**Computed minimum direct gap and electron affinity for a set of films that contain germanium**

The table below lists the minimum direct gap and electron affinity of 9 films that contain germanium, as calculated with RPBE in VASP. Before these calculations, the crystal structures had been relaxed with a different method, PBEsol.

| crystal | crystal structure | film | minimum direct gap (eV) | electron affinity (eV) |
|---|---|---|---|---|
| PtGeO3(010) | Cc | 17.6 Å | 0.5 | 5.18 |
| SiGe(010) | Imm2 | 12.9 Å, H-capped | 0.7 | 3.79 |
| Ge2SeS(010) | Cm | 5.8 Å | 0.8 | 3.99 |
| SiGeSn(100) | Ima2 | 8.2 Å, H-capped | 1.0 | 3.44 |
| SiGeSn2(11-20) | R3m | 8.6 Å, H-capped | 1.2 | 3.47 |
| Si3Ge(11-20) | R3m | 5.8 Å, H-capped | 1.5 | 3.21 |
| GeO2(100) | P4_2/mnm | 11.1 Å | 2.1 | 6.15 |
| Hf3Ge2O10(001) | – | 8 Å, Ge at the surface | 2.7 | 4.20 |
| TiGe2O6(001) | C2 | 11.6 Å | 3.6 | 4.64 |

The electron affinity gives little indication of the minimum direct gap here, since the two do not follow each other in any clear way. The 4 crystals that contain oxygen have a mean minimum direct gap of 2.2 eV, while the remaining crystals average 1.0 eV.